Results for crystals of two elements: heat capacity at 300 K, product of resistivity and mean free path and shear modulus

The table below holds the heat capacity at 300 K, product of resistivity and mean free path and shear modulus of 11 crystals of two elements, obtained from PBEsol calculations performed in VASP 6.6.1.

| crystal | isobaric heat capacity at 300 K (J/(K·mol of atoms)) | resistivity × mean free path (×10⁻¹⁶ Ω m²) | shear modulus (GPa) |
|---|---|---|---|
| TaMo3 (Fm-3m) | 24 | 7.38 | 115.50 |
| WMo3 (Fm-3m) | 24 | 6.98 | 134.75 |
| Ni4Mo (I4/m) | 24 | 10.16 | 100.86 |
| NbPd3 (I4/mmm) | 25 | 13.10 | 96.18 |
| ScCu2 (I4/mmm) | 24 | 13.27 | 47.90 |
| TiOs (CsCl type) | 23 | 18.23 | 142.75 |
| Ta2Co (I4/mcm) | 25 | 12.43 | 84.26 |
| RuO2 (rutile) | 18 | 11.62 | 97.15 |
| LuB2 (P6/mmm) | 18 | 10.05 | 183.70 |
| AlCu3 (Cu3Au type) | 24 | 6.96 | 52.81 |
| Au3Pt (Cu3Au type) | 26 | 9.53 | 25.64 |

At the extremes of product of resistivity and mean free path lie TiOs, with 18.23 ×10⁻¹⁶ Ω m², and AlCu3, with 6.96 ×10⁻¹⁶ Ω m². Knowing the heat capacity at 300 K of a crystal in this table says little about its product of resistivity and mean free path. Averaged over the 3 crystals that contain molybdenum, the product of resistivity and mean free path is 8.17 ×10⁻¹⁶ Ω m². The remaining crystals average 11.90 ×10⁻¹⁶ Ω m².